**Calculated values of mean nearest-neighbour distance, band gap and longitudinal speed of sound for crystals of space group P-42m**

In the table that follows, 7 crystals of space group P-42m are listed together with their mean nearest-neighbour distance, band gap and longitudinal speed of sound. These values were not measured but calculated, with PBEsol in GPAW.

```
crystal    mean nearest-neighbour distance (Å)  band gap (eV)  longitudinal speed of sound (km/s)
Li2HgI4                                   2.76           1.60                                1.97
Hg4TeSe2S                                 2.63           0.00                                2.94
Cd4TeSe2S                                 2.60           0.45                                3.60
ZnIn2S4                                   2.37           1.45                                4.14
Li2VCuS4                                  2.25           1.21                                3.62
ZnIn2Se4                                  2.50           0.89                                3.48
Cd4Te2SeS                                 2.63           0.44                                3.49
```

The longitudinal speed of sound and the mean nearest-neighbour distance largely ran against each other: a higher longitudinal speed of sound usually came with a smaller mean nearest-neighbour distance. This did not hold for Cd4TeSe2S and ZnIn2Se4. The longitudinal speed of sound of Cd4TeSe2S was higher (3.60 km/s against 3.48 km/s), while its mean nearest-neighbour distance was larger (2.60 Å against 2.50 Å).